Maximum atomic spin moment and density of states near the Fermi level in films with (110) faces, computed values

The table lists 9 films with (110) faces. For each one it gives the maximum atomic spin moment and density of states near the Fermi level. All values were calculated with PBE in VASP 6.6.1.

| crystal | crystal structure | film | max. spin moment of an atom (μB) | DOS within 0.2 eV of the Fermi level (states/eV per atom) |
|---|---|---|---|---|
| MnCo2Ni(110) | Pmm2 | 4.1 Å | 3.6 | 1.23 |
| CoNiCu(110) | I4mm | 3.5 Å | 1.9 | 1.13 |
| Co2CuAg(110) | P4mm | 3.8 Å | 1.9 | 0.97 |
| Fe3CoB2(110) | Fmm2 | 3.6 Å | 2.6 | 0.89 |
| TiCo(110) | CsCl type | 10.5 Å | 0.8 | 0.85 |
| TiAlCo2(110) | – | 8 Å, Al at the surface | 0.6 | 0.74 |
| CoSi(110) | CsCl type | 17.7 Å | 0.6 | 0.68 |
| TaCoSb(110) | half-Heusler | 4.2 Å | 0.4 | 0.65 |
| Al3CoNiPt(110) | C2/m | 14.6 Å | 0.5 | 0.51 |

As a rule, a higher density of states near the Fermi level comes with a larger maximum atomic spin moment. There may be exceptions. The trend is not strict. For CoNiCu(110) the density of states near the Fermi level is 1.13 states/eV per atom, for Fe3CoB2(110) it is 0.89 states/eV per atom. So CoNiCu(110) has the higher density of states near the Fermi level. But the maximum atomic spin moment of CoNiCu(110) (1.9 μB) is smaller than that of Fe3CoB2(110) (2.6 μB).